### A look at density and volume per atom in crystals that contain arsenic

For 15 crystals that contain arsenic, we calculated the density and volume per atom with r2SCAN, using VASP 6.6.1, and gathered the results in the table.

| crystal | structure | density (g/cm³) | volume per atom (Å³) |
|---|---|---|---|
| BAs | zinc blende | 5.2 | 13.7 |
| B2As3 | P-3m1 | 5.4 | 15.1 |
| Ga2AsN | R3m | 5.7 | 16.8 |
| ZnAs2C | P-4m2 | 5.5 | 17.1 |
| InB3As4 | P-43m | 5.4 | 17.2 |
| AlAs2 | fluorite | 4.9 | 20.2 |
| Ga4AsP3 | P-43m | 4.4 | 20.8 |
| In2AsN | P3m1 | 6.2 | 21.5 |
| AlGa2As3 | P3m1 | 4.7 | 22.8 |
| Ga3InAs4 | Pmm2 | 5.4 | 24.1 |
| Al3InAs4 | P-43m | 4.3 | 24.1 |
| AlInAs2 | P-4m2 | 4.8 | 25.5 |
| Ga4Sb3As | P-43m | 5.5 | 27.3 |
| AsTe2 | rutile | 5.8 | 31.5 |
| In4Sb3As | P-43m | 5.6 | 33.5 |

There is no clear trend linking volume per atom and density among these crystals. A handy rule links these quantities. Density equals the mean atomic mass over the volume per atom, and if the mass is in u and the volume in Å³, a factor of 1.6605 converts the result to g/cm³. The 4 crystals that contain aluminium have a mean density of 4.7 g/cm³, compared with 5.5 g/cm³ for the rest.